A table of caesium vacancies in crystals that contain fluorine with outward shift of the neighbours, maximum atomic spin moment and maximum shift of a host atom

The table below has 7 caesium vacancies in crystals that contain fluorine in it. The columns are outward shift of the neighbours, maximum atomic spin moment and maximum shift of a host atom. None of it is measured. It all comes from PBEsol runs in Quantum ESPRESSO 7.5.

| crystal | crystal structure | defect | mean outward shift of neighbours (Å) | max. spin moment of an atom (μB) | max. shift of a host atom (Å) |
|---|---|---|---|---|---|
| CsNiF3 | P6_3/mmc | Cs vacancy, cell of 29 atoms | 0.05 | 1.712 | 0.065 |
| Cs2SiF6 | Fm-3m | Cs vacancy, cell of 35 atoms | 0.09 | 0.044 | 0.093 |
| CsKF2 | P4/mmm | Cs vacancy, cell of 31 atoms | 0.06 | 0.081 | 0.171 |
| CsF | rock salt | Cs vacancy, cell of 31 atoms | 0.18 | 0.073 | 0.183 |
| CsBrF4 | Immm | Cs vacancy, cell of 23 atoms | 0.11 | 0.062 | 0.228 |
| CsHF2 | I4/mcm | Cs vacancy, cell of 31 atoms | 0.21 | 0.039 | 0.296 |
| CsKH2F4 | I422 | Cs vacancy, −1.5% biaxial strain in the (001) plane, cell of 31 atoms | 0.03 | 0.080 | 0.951 |

The outward shift of the neighbours runs from 0.03 Å for the Cs vacancy in CsKH2F4 up to 0.21 Å for the Cs vacancy in CsHF2. Now compare the outward shift of the neighbours with the maximum atomic spin moment. A larger outward shift of the neighbours mostly comes with a smaller maximum atomic spin moment. Here's an exception. The outward shift of the neighbours of the Cs vacancy in CsF, 0.18 Å, is larger than the 0.09 Å of the Cs vacancy in Cs2SiF6. Even so, the maximum atomic spin moment of the Cs vacancy in CsF is larger: 0.073 μB, where the Cs vacancy in Cs2SiF6 has 0.044 μB.